Calculated formation energy and maximum atomic spin moment for crystals that contain vanadium

This entry gives formation energy and maximum atomic spin moment for 13 crystals that contain vanadium. The values come from r2SCAN calculations in the unnamed plane-wave code. Not every crystal here is known to be makeable. Some are only hypothetical.

| crystal | structure | formation energy (eV/atom) | max. spin moment of an atom (μB) |
|---|---|---|---|
| ZrTiV2O8 | P1 | -3.03 | 0.849 |
| SrVO3 | cubic perovskite | -3.03 | 0.882 |
| MgVO2 | C2/m | -2.59 | 2.278 |
| VWO5 | Amm2 | -2.34 | 0.767 |
| NbVIr2O8 | Immm | -1.85 | 0.984 |
| CsVBr3 | P6_3/mmc | -1.75 | 2.576 |
| Cs2V2I3Br3 | P-6m2 | -1.56 | 2.580 |
| BiVO4 | P4/mmm | -1.56 | 1.251 |
| V2S5 | C2/c | -0.84 | 1.818 |
| NbV3Se8 | C2/m | -0.80 | 1.698 |
| VCrB4 | Pmma | -0.56 | 2.100 |
| VFeRu2 | Heusler | -0.22 | 3.371 |
| VCd3 | I4/mmm | 0.18 | 2.804 |

A higher formation energy mostly goes with a larger maximum atomic spin moment in this table. An example that breaks the trend is BiVO4, whose formation energy of -1.56 eV/atom is higher than the -2.59 eV/atom of MgVO2, but whose maximum atomic spin moment of 1.251 μB is smaller than the 2.278 μB of MgVO2. Mean formation energy: -2.40 eV/atom for the 6 crystals that contain oxygen, -0.79 eV/atom for the rest.